Calculated mean nearest-neighbour distance, interlayer binding energy and layer spacing of sheets that contain selenium

Listed below are 10 sheets that contain selenium together with their mean nearest-neighbour distance, interlayer binding energy and layer spacing, as calculated with PET-OMat-S+D3(BJ) using UPET.

\begin{tabular}{lrrrr}
\hline
crystal & form & mean nearest-neighbour distance (Å) & binding energy of the two layers (J/m²) & layer spacing (Å) \\
\hline
Sc2CdSe4 & parallel, Se over Se & 2.554 & 0.194 & 13.6998 \\
Sb2Te2Se & turned 180°, Se over Sb & 2.950 & 0.385 & 9.9065 \\
InSe & turned 180°, Se over Se & 2.664 & 0.190 & 9.0663 \\
Al2TeSe & parallel, Se over Te & 2.553 & 0.180 & 8.9167 \\
GaInSeS & parallel, Se over In & 2.511 & 0.294 & 8.0256 \\
GaSe & parallel, Se over Ga & 2.464 & 0.287 & 7.9411 \\
GeSeS & turned 180°, S over Se & 2.478 & 0.213 & 6.5399 \\
WSeS & turned 180°, Se over W & 2.454 & 0.549 & 6.3011 \\
TiSe2 & turned 180°, Se over Ti & 2.564 & 0.443 & 6.1500 \\
PtSe2 & turned 180°, Se over a deeper Se & 2.516 & 0.541 & 5.2539 \\
\hline
\end{tabular}

With 0.549 J/m², the interlayer binding energy of WSeS is the highest in the table. That of Al2TeSe, 0.180 J/m², is the lowest. For most pairs of crystals, the one with the larger layer spacing has the lower interlayer binding energy. The comparison of Sb2Te2Se with GeSeS departs from the trend: the layer spacing is 9.9065 Å for Sb2Te2Se and 6.5399 Å for GeSeS, but the interlayer binding energy is 0.385 J/m² and 0.213 J/m², so Sb2Te2Se has the higher value. Sc2CdSe4 and Al2TeSe form a further exception: the larger layer spacing belongs to Sc2CdSe4 (13.6998 Å compared with 8.9167 Å), yet its interlayer binding energy is higher (0.194 J/m² compared with 0.180 J/m²).